Calculated values of minimum direct gaps for crystals of space group P-4m2

In the table that follows, 17 crystals of space group P-4m2 are listed together with their minimum direct gaps. These values were not measured but calculated, with G0W0@PBE in VASP. The crystal structures had been relaxed beforehand with PBE. The column with the mean atomic mass did not come from the calculations but from the formulas.

```
crystal,mean atomic mass (u),minimum direct gap (eV)
Si7Sn,39,0.8
ZrHfSe4,98,0.8
HfPbO4,75,0.9
Si3Sn,51,0.9
Zn2TeSe,84,1.6
GeC3,27,2.3
RbMgScN2,37,3.0
LaNbO4,49,3.1
YNbO4,41,3.2
ScNbO4,34,3.2
Ba2Hf2N3F3,73,3.4
LaTaO4,64,3.8
Zr2HfTiO8,45,3.8
HfTiO4,48,4.0
ScTaO4,48,4.1
ScAlN2,25,4.1
ZrHfO4,56,5.9
```

Between the minimum direct gap and the mean atomic mass, no clear relation could be made out for these crystals. Crystals that contain oxygen, of which there were 9, had a mean minimum direct gap of 3.6 eV, compared with 2.1 eV for all others.